## Crystals that contain scandium compared by densities of states near the Fermi level

I run r2SCAN calculations in GPAW for 11 crystals that contain scandium, and the table shows the resulting densities of states near the Fermi level. These values use structures that I first relax with PBEsol. I include the mean atomic mass for comparison, but it comes straight from the formula, not from the calculations.

| crystal | structure | mean atomic mass (u) | DOS within 0.2 eV of the Fermi level (states/eV per atom) |
|---|---|---|---|
| CsScBr2Cl | P4/mmm | 75 | 0.526 |
| Sc2ZnPb | P4/mmm | 91 | 0.576 |
| ScB2 | P6/mmm | 22 | 0.273 |
| ScCu2 | I4/mmm | 57 | 0.352 |
| ScAlPd2 | Heusler | 71 | 0.443 |
| ScS | rock salt | 39 | 0.488 |
| ScZn2Ni | Heusler | 59 | 0.423 |
| YScP2 | P4/mmm | 49 | 0.083 |
| ScHf5 | P-62m | 156 | 0.599 |
| ScAs | rock salt | 60 | 0.109 |
| ScC2 | P6/mmm | 23 | 0.316 |

Crystals with a higher density of states near the Fermi level mostly have a higher mean atomic mass as well, though not without exception. Compare ScS with ScAs. The density of states near the Fermi level is 0.488 states/eV per atom for ScS and 0.109 states/eV per atom for ScAs. The mean atomic mass is 39 u and 60 u. So ScS has the higher density of states near the Fermi level and yet the lower mean atomic mass. ScHf5 has the highest density of states near the Fermi level in the table, 0.599 states/eV per atom, and YScP2 the lowest, 0.083 states/eV per atom.